Table of volume per atom, transverse speed of sound and Poisson's ratio for crystals that contain gallium

The table lists the volume per atom, transverse speed of sound and Poisson's ratio of 10 crystals that contain gallium, calculated with PBE in the unnamed code.

| crystal | volume per atom (Å³) | transverse speed of sound (km/s) | Poisson's ratio |
|---|---|---|---|
| GaAlSb2 (Cm) | 30.06 | 2.47 | 0.246 |
| GaInAs2 (R3m) | 26.66 | 2.37 | 0.266 |
| GaIn4P5 (I-4m2) | 25.28 | 2.75 | 0.269 |
| YTaGa6 (I4mm) | 17.94 | 2.59 | 0.236 |
| Ca3Al2GaSb (Imm2) | 27.01 | 2.90 | 0.230 |
| Ga4Bi3Sb (I4mm) | 27.18 | 1.21 | 0.347 |
| Sc8Al2GaInN12 (P-1) | 10.98 | 5.12 | 0.240 |
| Ga4SbAsP2 (Amm2) | 23.73 | 2.91 | 0.234 |
| AlGaPN (P222_1) | 15.53 | 4.12 | 0.259 |
| GaIn2N3 (Cm) | 14.53 | 3.16 | 0.291 |

Where the transverse speed of sound was higher, the volume per atom was usually smaller. This did not hold for Ca3Al2GaSb and YTaGa6. Ca3Al2GaSb had a higher transverse speed of sound (2.90 km/s, against 2.59 km/s for YTaGa6), and yet its volume per atom was larger: 27.01 Å³ against 17.94 Å³. Of all entries, the volume per atom was largest for GaAlSb2 (30.06 Å³) and smallest for Sc8Al2GaInN12 (10.98 Å³). With PBE, volumes tend to come out slightly too large and densities correspondingly slightly too low. Some of these crystals exist only on paper, and the calculations did not show whether all of them can be made.